## Films that contain lithium: band gap, ionisation energy and electron affinity

The table below lists the band gap, ionisation energy and electron affinity of 10 films that contain lithium, and every value in it was calculated with PBEsol in SIESTA. For these calculations we started from crystal structures that had been relaxed with PBE.

```
crystal,crystal structure,film,band gap (eV),ionisation energy (eV),electron affinity (eV)
LiBC(11-20),P6_3/mmc,5.5 Å,0.8,4.136,3.38
LiP5(100),Pna2_1,5.3 Å,0.6,4.419,3.78
Li2ZrO3(010),C2/c,4.5 Å,1.7,4.608,2.93
KLi2PS4(100),I-42m,13.0 Å,2.5,5.672,3.21
Rb2LiFeF6(11-20),P-3m1,9.1 Å,0.7,5.721,5.02
Li3AgBrCl3(100),I4mm,12.9 Å,2.7,5.790,3.12
LiAgF2(100),Pmn2_1,9.4 Å,1.1,5.958,4.84
Li2CO3(001),C2/c,8.7 Å,5.1,6.155,1.03
LiTaO3(0001),R-3,14.5 Å,4.4,6.765,2.36
Li2TaNbO6(11-20),R-3,7.8 Å,2.6,6.798,4.20
```

- In most cases, the crystal with the larger electron affinity of a pair is also the one whose band gap is smaller, so one property tends to fall as the other rises.
- An exception can be found in LiAgF2(100) and LiP5(100). With 4.84 eV, LiAgF2(100) has a larger electron affinity than LiP5(100) with 3.78 eV, yet its band gap (1.1 eV) is larger than the band gap of LiP5(100) (0.6 eV).
- Reading down the column, we find that the band gap is largest for Li2CO3(001), at 5.1 eV, and smallest for LiP5(100), at 0.6 eV.
- Among the crystals listed, 4 contain oxygen. Their band gap averages 3.5 eV, compared with 1.4 eV for the others.